The following 14 crystals that contain silicon are listed with their volume per atom and formation energy, as calculated in VASP with HSE06. Calculations of this kind do not determine which crystals can be made. Some of those listed exist only on paper.

| crystal | structure | volume per atom (Å³) | formation energy (eV/atom) |
|---|---|---|---|
| GaSiO3 | P-31m | 11.447 | −2.4056 |
| Ti3SiO8 | P3m1 | 22.050 | −3.1314 |
| ZnSiSbAs | I2_12_12_1 | 24.498 | −0.1270 |
| SiO2 | fluorite | 7.643 | −1.5939 |
| Be2SiGeAs3P | P1 | 18.619 | −0.3130 |
| SnSiO3 | R3m | 10.023 | −1.7596 |
| ZnSiO3 | R-3 | 9.004 | −2.2962 |
| SiO2 | C2/m | 8.124 | −2.7542 |
| Ag2HgSiSe3O | Cm | 24.256 | −0.5711 |
| LaYSi2O7 | C2/m | 13.720 | −3.4075 |
| CdSiSb2 | I-42d | 30.206 | 0.0050 |
| SiPbO4 | F-43m | 23.777 | −1.5968 |
| CdAg2SiTe4 | I-42m | 31.647 | −0.2796 |
| CdAg2SiTe4 | I-4 | 31.735 | −0.2853 |

The volume per atom of CdAg2SiTe4 (I-4), 31.735 Å³, is the largest in the table. That of SiO2 (fluorite), 7.643 Å³, is the smallest. Volume per atom and formation energy tend to rise together: where volume per atom is larger, formation energy is mostly higher.

Against the tendency: volume per atom 22.050 Å³ for Ti3SiO8 and 7.643 Å³ for SiO2 (fluorite), formation energy −3.1314 eV/atom and −1.5939 eV/atom. The formation energy of Ti3SiO8 is thus lower despite its larger volume per atom. Of the crystals listed, 3 contain cadmium. Their mean volume per atom is 31.196 Å³, against 15.742 Å³ for the others.